**Crystals that contain titanium: computed band gaps**

The table below lists the band gaps of 12 crystals that contain titanium, calculated with HSE06 in VASP. The crystal structures had been relaxed beforehand with r2SCAN, a different method from the one used here. The mean atomic mass in the table is not a result of the calculations but follows directly from the formula.

| crystal | structure | mean atomic mass (u) | band gap (eV) |
|---|---|---|---|
| TiPt | Pmma | 121.5 | 0.00 |
| Ba2TiPbO6 | Fm-3m | 62.6 | 2.86 |
| PbTiO3 | I4/m | 60.6 | 3.52 |
| TiTaMoC3 | P3m1 | 60.1 | 0.00 |
| HfTiN2O | I4mm | 54.1 | 2.14 |
| Ba3ZrTi2O9 | P4/mmm | 49.5 | 3.20 |
| Zr2Ti2SeS7 | Cm | 48.5 | 0.65 |
| BaTiO3 | I4/m | 46.6 | 3.92 |
| RbTiCuN2 | P-4m2 | 45.0 | 1.81 |
| Ti2TaSiC4 | P3m1 | 44.1 | 0.00 |
| TiS2 | P4_2/nmc | 37.3 | 0.73 |
| Ti2SiGeO8 | Imm2 | 27.0 | 3.21 |

When mean atomic mass is compared with band gap, no clear pattern is found for these crystals.

Calculations of this kind do not show whether all of these crystals can actually be made, and some of them exist only on paper.